### Results for point defects in crystals that contain magnesium: maximum gap near the Fermi level and maximum atomic spin moment

For 10 point defects in crystals that contain magnesium I calculated the maximum gap near the Fermi level and maximum atomic spin moment with r2SCAN, using the unnamed code, and the following table sets out the results. For the structures I relied on a prior relaxation with PBEsol, a separate method from the one behind these numbers.

| crystal | crystal structure | defect | max. gap near the Fermi level (eV) | max. spin moment of an atom (μB) |
|---|---|---|---|---|
| MgF2 | P4_2/mnm | Mg vacancy, cell of 23 atoms | 7.920 | 0.44 |
| Mg2SiO4 | P-3m1 | N-doped, cell of 42 atoms | 3.158 | 0.53 |
| MgZnO2 | Cmmm | Zn vacancy, cell of 31 atoms | 2.507 | 0.36 |
| MgHfTiO5 | Amm2 | V-doped, cell of 48 atoms | 2.021 | 0.71 |
| Mg2SeS | C2/m | P-doped, −2.4% biaxial strain in the (11-20) plane, cell of 36 atoms | 1.905 | 0.35 |
| Mg2Zn3CdO6 | R3 | Zn vacancy, cell of 23 atoms | 1.796 | 0.37 |
| Mg3TeO6 | R-3 | N-doped, cell of 40 atoms | 1.794 | 0.62 |
| MgTiGeO5 | Amm2 | Ag-doped, cell of 48 atoms | 1.369 | 0.45 |
| MgSnO2 | P2_1/m | Ga-doped, cell of 32 atoms | 1.076 | 0.09 |
| MgCoO2 | Pc | Mg interstitial, cell of 33 atoms | 0.475 | 2.35 |

Here maximum gap near the Fermi level and maximum atomic spin moment do not follow each other in any obvious way.